### Poisson's ratio, Young's modulus and volume per atom for a set of crystals of space group P-31m

Below are 10 crystals of space group P-31m. Their Poisson's ratio, Young's modulus and volume per atom come from PBEsol calculations run in the unnamed code. Unlike the other columns, the mean atomic mass comes from the formula, not from the calculations.

| crystal | Poisson's ratio | mean atomic mass (u) | Young's modulus (GPa) | volume per atom (Å³) |
|---|---|---|---|---|
| MgZn5Te6 | 0.418 | 93 | 29.8 | 23.39 |
| MgNi5Te6 | 0.362 | 90 | 81.8 | 18.85 |
| Nb6CN2 | 0.296 | 66 | 331.0 | 13.38 |
| Ta6CN2 | 0.290 | 125 | 375.4 | 13.25 |
| W2C | 0.281 | 127 | 470.1 | 12.33 |
| W2N | 0.328 | 127 | 371.5 | 12.10 |
| Mo2N | 0.313 | 69 | 362.3 | 11.97 |
| Ni2Cu7 | 0.333 | 62 | 183.4 | 11.05 |
| V6CN2 | 0.285 | 38 | 363.2 | 10.32 |
| Li3AlGa2O6 | 0.298 | 24 | 158.8 | 8.79 |

No crystal here has a Young's modulus above that of W2C, which is 470.1 GPa, and none has one below that of MgZn5Te6, which is 29.8 GPa. Crystals with a higher Poisson's ratio mostly have a lower Young's modulus, though not in every case. W2N and Nb6CN2 go the other way. Although the Poisson's ratio of W2N is higher (0.328 versus 0.296), its Young's modulus of 371.5 GPa is higher than the 331.0 GPa found for Nb6CN2. Split by whether they contain carbon, the crystals give mean Young's moduli of 384.9 GPa (the 4 that do) and 197.9 GPa (the rest).